PET-MAD-S 1.6 calculations in UPET gave the elastic constant C13, lattice parameter a and bulk modulus listed here for 11 crystals of space group P3m1 that contain tellurium.

```
crystal,C13 (GPa),a (Å),bulk modulus (GPa)
Cd5HgTe4Se2,28.7,4.5355,40
MgZn5Hg2Te8,24.9,4.4123,43
Cu6TeSeS4,68.8,3.7192,84
Zn2Cd2TeSe2S,34.5,4.1718,52
MgZn5Te5S,26.8,4.2646,47
MgSnTeSe,16.3,4.8962,30
CdHg2Te2S,31.1,4.4859,43
CdHg2Te2Se,27.3,4.5536,40
LiInTe2,11.7,4.5257,24
Cd6TeSe3S2,35.7,4.3239,49
Cd3HgTe2SeS,31.4,4.4407,44
```

Crystals with a higher bulk modulus mostly have a smaller lattice parameter a. The trend fails for CdHg2Te2Se against LiInTe2. With the higher bulk modulus (40 GPa against 24 GPa), CdHg2Te2Se has the larger lattice parameter a (4.5536 Å against 4.5257 Å). The lattice parameter a is largest for MgSnTeSe, at 4.8962 Å, and smallest for Cu6TeSeS4, at 3.7192 Å.

Calculations of this kind leave open whether all these crystals can be made. Some are known only on paper.